The table below lists the band gaps of 10 crystals that contain germanium, calculated with PBE in CP2K 2026.2. Before these calculations, all structures had been relaxed with r2SCAN. The mean atomic mass is not a result of the calculations but follows directly from the formula.

| crystal | mean atomic mass (u) | band gap (eV) |
|---|---|---|
| Si7GeC8 (P3m1) | 22.83 | 1.9 |
| TiGeO4 (Cmmm) | 30.75 | 1.2 |
| GeSiC2 (R3m) | 31.18 | 0.4 |
| SiGeSn2O8 (P1) | 38.84 | 1.6 |
| Zr3GeO8 (Pmmm) | 39.52 | 1.3 |
| Ti3GeC2 (P6_3/mmc) | 40.04 | 0.0 |
| Ge2SnN4 (P2_1/m) | 45.71 | 1.3 |
| Nb2Ge2SnC (I-4m2) | 76.97 | 0.0 |
| LaGe2 (I4/mmm) | 94.72 | 0.0 |
| Pt6Si2Ge (P-6) | 144.36 | 0.0 |

There is a tendency for the mean atomic mass to be lower where the band gap is larger. This does not hold for Ge2SnN4 and GeSiC2. The band gap of Ge2SnN4 is larger (1.3 eV against 0.4 eV), while its mean atomic mass is higher (45.71 u against 31.18 u).

SiGeSn2O8 and TiGeO4 also depart from the tendency. The band gap of SiGeSn2O8 is larger (1.6 eV versus 1.2 eV), but its mean atomic mass of 38.84 u is higher than the 30.75 u of TiGeO4. Averaged over the 3 crystals that contain oxygen, the band gap is 1.4 eV, compared with 0.5 eV for the rest.